Estimated Vickers hardness, Debye temperature and formation energy results for crystals that contain antimony

For 11 crystals that contain antimony, the estimated Vickers hardness, Debye temperature and formation energy were calculated at the PET-OMat-S level in UPET. The results are tabulated below.

\begin{tabular}{lrrrr}
\hline
crystal & structure & estimated Vickers hardness (GPa) & elastic Debye temperature (K) & formation energy (eV/atom) \\
\hline
Al4SbAs2P & Pm & 5.39 & 364.9 & -0.404 \\
Ga4SbAsP2 & Cm & 5.90 & 330.8 & -0.291 \\
AlGaSbAs & Cm & 4.85 & 293.6 & -0.255 \\
Ga3SbAs2 & Imm2 & 5.29 & 290.7 & -0.252 \\
Al2In5Sb2P5 & R3m & 4.21 & 275.4 & -0.220 \\
AlGaIn2Sb2As2 & Pmm2 & 3.90 & 242.5 & -0.188 \\
Al3InSb3As & R3m & 4.05 & 262.9 & -0.181 \\
In4SbAsP2 & I-42m & 3.73 & 237.8 & -0.175 \\
Ga3InSb3As & Amm2 & 3.95 & 236.5 & -0.164 \\
AlGa4Sb5 & Imm2 & 4.48 & 257.2 & -0.141 \\
Ga3In3Sb5As & Cm & 3.40 & 214.2 & -0.134 \\
\hline
\end{tabular}

The upper end of the formation energy range was −0.134 eV/atom, for Ga3In3Sb5As. The lower end was −0.404 eV/atom, for Al4SbAs2P. Crystals with a higher formation energy generally had a lower Debye temperature. Against the tendency, AlGa4Sb5 shows a higher formation energy than In4SbAsP2 (−0.141 eV/atom vs. −0.175 eV/atom), while its Debye temperature is higher (257.2 K vs. 237.8 K).